Using GPAW at the PBEsol level, we calculated the formation energy, minimum direct gap and volume per atom of 15 crystals that contain arsenic. The results are tabulated below. The calculations cannot confirm that all of these crystals can be made. Some have so far been described only on paper.

```
crystal     structure  formation energy (eV/atom)  minimum direct gap (eV)  volume per atom (Å³)
Al2BSbAs2       I-4m2                      0.0750                     0.25                 21.45
CuAsSe2         I-42d                      0.0409                     0.42                 23.90
In3AsP2          P3m1                     -0.2096                     0.18                 26.16
Ga5SbAs4           Cm                     -0.2598                     0.20                 24.07
Tl3AsSe2S          Cm                     -0.2611                     0.27                 26.86
Al8SbAs7           Pm                     -0.3770                     1.20                 23.66
K4BeAs2          R-3m                     -0.3876                     0.96                 33.45
NaZnAs         P4/nmm                     -0.3980                     0.44                 19.92
IrAs2          P2_1/c                     -0.4857                     1.03                 17.44
NaLi2As       Heusler                     -0.5907                     1.55                 16.40
NaSrAs          P-62m                     -0.8709                     0.88                 26.55
Zr2Co2SbAs        R3m                     -0.8722                     1.11                 17.09
SrLiAs          P-6m2                     -0.9391                     0.81                 23.68
As2O3            Pccn                     -1.1514                     2.87                 15.54
NaAsF6          Fm-3m                     -2.3643                     5.12                 16.66
```

In terms of volume per atom, the extremes are K4BeAs2 (33.45 Å³) and As2O3 (15.54 Å³). On the whole, the volume per atom tends to fall as the minimum direct gap rises. Compare K4BeAs2 with Al2BSbAs2: the former has the larger minimum direct gap, at 0.96 eV against 0.25 eV, but its volume per atom of 33.45 Å³ is larger than the 21.45 Å³ of Al2BSbAs2.